# Density and Fermi velocity of crystals of the Cu3Au type

Here we look at 12 crystals of the Cu3Au type. For each one, r2SCAN+rVV10 calculations in VASP gave the density and Fermi velocity shown in the table.

```
crystal	density (g/cm³)	mean Fermi velocity (×10⁵ m/s)
Mn3Si	6.73	1.9
MnCo3	8.30	3.2
MgAg3	8.38	12.8
ZnCu3	8.98	10.8
ZnNi3	9.16	3.4
InCu3	9.26	11.8
HfAg3	11.40	3.6
LuPd3	12.45	4.5
LuTl3	12.90	7.9
Ni3Pt	13.06	2.5
HgPd3	13.47	3.6
VIr3	18.84	5.2
```

In this table, Fermi velocity and density show no clear relation. Among these crystals, Mn3Si has the lowest density (6.73 g/cm³) and VIr3 the highest (18.84 g/cm³).